Crystals that contain manganese: density of states near the Fermi level and maximum atomic spin moment

11 crystals that contain manganese. Columns: density of states near the Fermi level and maximum atomic spin moment. Values calculated with LDA, run in Quantum ESPRESSO. Input structures: relaxed with PBEsol.

| crystal | structure | DOS within 0.2 eV of the Fermi level (states/eV per atom) | max. spin moment of an atom (μB) |
|---|---|---|---|
| MnO2 | Pnnm | 0.332 | 2.046 |
| Mn2NiAuSb2 | R3m | 0.341 | 3.801 |
| Mn6GeSnC2 | P4/mmm | 0.747 | 0.902 |
| LaMnAg2 | P4/mmm | 0.760 | 3.824 |
| ScZrMnCo | P4mm | 0.904 | 0.871 |
| ScMnCoMo | P4mm | 1.095 | 0.712 |
| MnCoNi6 | Pmm2 | 1.227 | 2.750 |
| MnNi3 | Cu3Au type | 1.240 | 2.855 |
| Mn3Fe3Ni2 | P4mm | 1.342 | 1.768 |
| Mn3As | Pm-3n | 1.525 | 0.945 |
| MnNi2Pt | R-3m | 1.613 | 1.694 |

The largest maximum atomic spin moment belongs to LaMnAg2 (3.824 μB) and the smallest to ScMnCoMo (0.712 μB). The table gives no clear link between density of states near the Fermi level and maximum atomic spin moment. Pair Mn6GeSnC2/LaMnAg2. Density of states near the Fermi level: 0.747 states/eV per atom/0.760 states/eV per atom, nearly equal. Maximum atomic spin moment: 0.902 μB/3.824 μB, clearly apart.